Calculations with PBE in VASP give the volume per atom and density of the 15 crystals of three elements listed in the table below. The mean atomic mass in the table is not a result of the calculations. It follows directly from the formula.

```
crystal	structure	volume per atom (Å³)	density (g/cm³)	mean atomic mass (u)
K4CuPb	P-43m	71.5	1.7	71.19
KNd2Sb3	Pmm2	37.9	5.1	115.48
MgCd3Te4	P3m1	35.9	5.0	108.99
KGe3Pb	Pm-3m	35.8	4.3	92.84
GeSn2Se3	R-3m	28.6	5.3	91.16
GaIn3As4	P1	28.2	5.3	89.23
Al3Sb2P	P6/mmm	26.1	3.8	59.24
Ga2InP3	P1	22.7	4.2	57.86
PtSiGe4	I422	18.0	7.9	85.61
CsBe3S3	Pm-3n	17.2	3.5	36.59
LiTi2P3	P-3m1	16.3	3.3	32.60
WMo3Ge8	Cmmm	15.4	9.5	87.73
Be2CoO3	P6/mmm	13.7	2.5	20.83
Zr2Zn2N3	R-3m	12.3	6.8	50.75
Mg2ZrH6	Fm-3m	11.0	2.4	16.21
```

A higher mean atomic mass mostly goes together with a larger volume per atom in this table, although some crystals depart from this. GeSn2Se3 is an exception: its mean atomic mass is higher than that of K4CuPb (91.16 u against 71.19 u), yet its volume per atom is smaller, 28.6 Å³ against 71.5 Å³. The comparison of WMo3Ge8 with Ga2InP3 likewise runs against the trend. The mean atomic mass of WMo3Ge8 is higher (87.73 u versus 57.86 u), but its volume per atom of 15.4 Å³ is smaller than the 22.7 Å³ of Ga2InP3. If we separate the 3 crystals that contain potassium from the rest, the mean volume per atom is 48.4 Å³ in the first group and 20.4 Å³ in the second.